The following table holds calculated values. It gives the work function and density of states near the Fermi level for 12 films that contain hafnium. The calculations used PBEsol in Quantum ESPRESSO. Before these calculations, the structures were relaxed with another method. That method was PBE.

```
crystal          crystal structure                     film  work function (eV)  DOS within 0.2 eV of the Fermi level (states/eV per atom)
Hf2CN(010)                    Pmmn                    9.2 Å               2.872                                                      0.123
HfN(001)                 rock salt                   13.6 Å               2.451                                                      0.272
HfTi2CN2(010)                 Immm                    8.9 Å               3.102                                                      0.317
Zr2HfN3(001)                I4/mmm                   20.6 Å               2.260                                                      0.342
HfTiN2(010)                   Pmmn                    8.8 Å               2.489                                                      0.435
HfIrSi2(100)                Pmn2_1                    8.1 Å               4.557                                                      0.445
HfAl2Pd3(001)                    –   7 Å, Hf at the surface               3.720                                                      0.468
ZrHfN2(11-20)                P-6m2                    9.5 Å               3.875                                                      0.511
HfPtGe2(010)                Pmn2_1                   11.7 Å               3.941                                                      0.558
HfTi2TaSi4(010)                  –  10 Å, Ta at the surface               4.346                                                      0.705
HfNi4As2(001)                    –   8 Å, Ni at the surface               4.683                                                      0.830
Zr3Hf2Ga(11-20)                  –  10 Å, Ga at the surface               3.667                                                      1.273
```

No crystal in the table has a density of states near the Fermi level above that of Zr3Hf2Ga(11-20), which is 1.273 states/eV per atom. None has a density of states near the Fermi level below that of Hf2CN(010), which is 0.123 states/eV per atom. Crystals with a larger work function mostly have a higher density of states near the Fermi level as well. Compare HfIrSi2(100) with Zr3Hf2Ga(11-20). The work function is larger for HfIrSi2(100) (4.557 eV against 3.667 eV). The density of states near the Fermi level is lower for HfIrSi2(100) (0.445 states/eV per atom against 1.273 states/eV per atom). This runs against the tendency. The tendency also fails for Hf2CN(010) and Zr2HfN3(001). Here Hf2CN(010) has a larger work function (2.872 eV versus 2.260 eV). Its density of states near the Fermi level, however, is lower (0.123 states/eV per atom versus 0.342 states/eV per atom). Compare HfAl2Pd3(001) with Zr3Hf2Ga(11-20). Their work function is close, at 3.720 eV and 3.667 eV. Their density of states near the Fermi level is clearly different, at 0.468 states/eV per atom and 1.273 states/eV per atom.